## Survey of crystals with the cubic Laves structure with respect to densities of states near the Fermi level

The table below lists the densities of states near the Fermi level of 6 crystals with the cubic Laves structure, calculated with WC in Elk. The atomic positions and cell parameters were fixed at the result of a preceding relaxation with r2SCAN. Mean atomic masses are included for reference. They follow from the formula and are not outputs of the calculations.

```
crystal,mean atomic mass (u),DOS within 0.2 eV of the Fermi level (states/eV per atom)
Cu2Pt,107.39,0.346
ZrZn2,73.99,1.286
LaAl2,64.29,0.654
BaAl2,63.76,0.585
YAl2,47.62,0.640
SrAl2,47.19,0.512
```

The mean atomic mass and the density of states near the Fermi level do not appear to be related in any systematic way here. Of the crystals in the table, ZrZn2 has the highest density of states near the Fermi level at 1.286 states/eV per atom, and Cu2Pt the lowest at 0.346 states/eV per atom.